Using MACE 0.3.16 with MACE-MPA-0+D3(BJ), the density and mean nearest-neighbour distance were calculated for 10 crystals that contain lead, and the table below gives the values. Derived from the formula alone, the mean atomic mass is not a calculated result.

<table>
<tr><th>crystal</th><th>structure</th><th>density (g/cm³)</th><th>mean atomic mass (u)</th><th>mean nearest-neighbour distance (Å)</th></tr>
<tr><td>K2Pb3C3O9F2</td><td>P6_3/mmc</td><td>5.210</td><td>48.3</td><td>1.727</td></tr>
<tr><td>HfPbBi2O6</td><td>R3</td><td>9.511</td><td>90.0</td><td>2.189</td></tr>
<tr><td>Zn2GePb2O8</td><td>C2/m</td><td>7.110</td><td>57.4</td><td>1.977</td></tr>
<tr><td>BaHf2PbO6</td><td>Amm2</td><td>9.125</td><td>79.8</td><td>2.178</td></tr>
<tr><td>LaNbPb2O6</td><td>Amm2</td><td>6.928</td><td>74.2</td><td>2.088</td></tr>
<tr><td>CsPbBr3</td><td>Pnma</td><td>5.088</td><td>116.0</td><td>3.119</td></tr>
<tr><td>PbGeO3</td><td>R32</td><td>8.339</td><td>65.6</td><td>2.041</td></tr>
<tr><td>Zn5PbS6</td><td>P3m1</td><td>4.715</td><td>60.5</td><td>2.366</td></tr>
<tr><td>Ba2ZrPbO6</td><td>Fm-3m</td><td>7.109</td><td>66.9</td><td>2.291</td></tr>
<tr><td>SiPbO4</td><td>Pmn2_1</td><td>7.581</td><td>49.9</td><td>1.898</td></tr>
</table>

Among these crystals, the largest mean nearest-neighbour distance belongs to CsPbBr3 (3.119 Å) and the smallest mean nearest-neighbour distance to K2Pb3C3O9F2 (1.727 Å). On the whole, a larger mean nearest-neighbour distance goes with a higher mean atomic mass in this table. Compared with BaHf2PbO6, Zn5PbS6 has the larger mean nearest-neighbour distance (2.366 Å against 2.178 Å). Even so, its mean atomic mass is lower: 60.5 u against 79.8 u.